## Minimum direct gaps of crystals that contain lead

The table below lists the minimum direct gaps of 6 crystals that contain lead, calculated with PBE in FLEUR. The geometries come from an earlier relaxation with r2SCAN. The mean atomic mass needs no calculation, since it follows from the formula alone.

| crystal | mean atomic mass (u) | minimum direct gap (eV) |
|---|---|---|
| Pb4TeSeS2 (C2/m) | 137.44 | 0.534 |
| SnPbBr2F2 (P4mm) | 87.29 | 2.276 |
| Pb6Te2SeS3 (C2/m) | 139.46 | 0.563 |
| CsPbBr3 (Pnma) | 115.96 | 2.984 |
| CsPbI2Br (P4/mmm) | 134.76 | 1.423 |
| CsPbIBr2 (P4/mmm) | 125.36 | 1.456 |

Of the crystals in the table, CsPbBr3 has the largest minimum direct gap (2.984 eV) and Pb4TeSeS2 the smallest minimum direct gap (0.534 eV). On the whole, the minimum direct gap is smaller where the mean atomic mass is higher. Pb6Te2SeS3 and Pb4TeSeS2 go against this tendency. The mean atomic mass is higher for Pb6Te2SeS3 (139.46 u) than for Pb4TeSeS2 (137.44 u), whereas the minimum direct gap of Pb6Te2SeS3, 0.563 eV, is larger than that of Pb4TeSeS2, 0.534 eV. The mean minimum direct gap is 1.954 eV among the 3 crystals that contain caesium and 1.124 eV among the remainder.